## Minimum direct gap and density of crystals that contain titanium

For this exercise I calculated the minimum direct gap and density of 15 crystals that contain titanium with PBE, running SIESTA, and collected the results in the table below. Unlike the other columns, the mean atomic mass needs no calculation beyond the formula.

```
crystal      structure  minimum direct gap (eV)  density (g/cm³)  mean atomic mass (u)
Mg2TiGeO6           R3                    3.133              4.2                  26.5
TiO2            P3_221                    3.492              2.2                  26.6
CaTiO3            Amm2                    2.919              3.8                  27.2
Ca2ZrTiO6        Fm-3m                    2.410              4.1                  31.5
Sr2TiO4         I4/mmm                    2.139              4.9                  41.0
CdTiO3             R32                    2.050              5.6                  41.7
LiTi2SbS6           R3                    0.768              3.4                  41.7
Zr2HfTiO8        I-42m                    3.520              6.6                  44.7
HfTiO4        I4_1/amd                    3.477              6.5                  48.4
Sr2HfTiO6         I4/m                    2.684              6.3                  49.8
Ti2SnPbO6       P4/mmm                    1.324              6.9                  51.8
Ba2HfTiO6         Pmm2                    2.789              7.0                  59.7
TiGe       zinc blende                    0.268              4.0                  60.2
Ba2TiPbO6        Fm-3m                    0.983              7.0                  62.6
ZrTiPb2O6         I4mm                    2.608              7.8                  64.9
```

The highest density in the table belongs to ZrTiPb2O6 (7.8 g/cm³), the lowest to TiO2 (2.2 g/cm³). As a rule, where the mean atomic mass is higher, the density is higher too. Among the exceptions I count TiGe and Zr2HfTiO8. Here the crystal with the higher mean atomic mass, TiGe (60.2 u against 44.7 u), has the lower density (4.0 g/cm³ against 6.6 g/cm³). TiGe is less dense than Zr2HfTiO8 even though its atoms are heavier. The reason is that they take up more room: 25.2 Å³ per atom against 11.3 Å³. Since density is the mean atomic mass divided by the volume per atom, this explains it fully. Another pair that breaks the pattern is LiTi2SbS6 and Mg2TiGeO6. Of the two, LiTi2SbS6 has the higher mean atomic mass (41.7 u against 26.5 u), but its density of 3.4 g/cm³ is lower than the 4.2 g/cm³ found for Mg2TiGeO6. Why is LiTi2SbS6 less dense than Mg2TiGeO6 when its atoms are heavier? Each atom takes up more space, 20.4 Å³ against 10.5 Å³. Density is mean atomic mass over volume per atom, so the larger volume outweighs the extra mass. If I take only the 3 crystals that contain lead, the mean density is 7.2 g/cm³. Without them it is 4.9 g/cm³.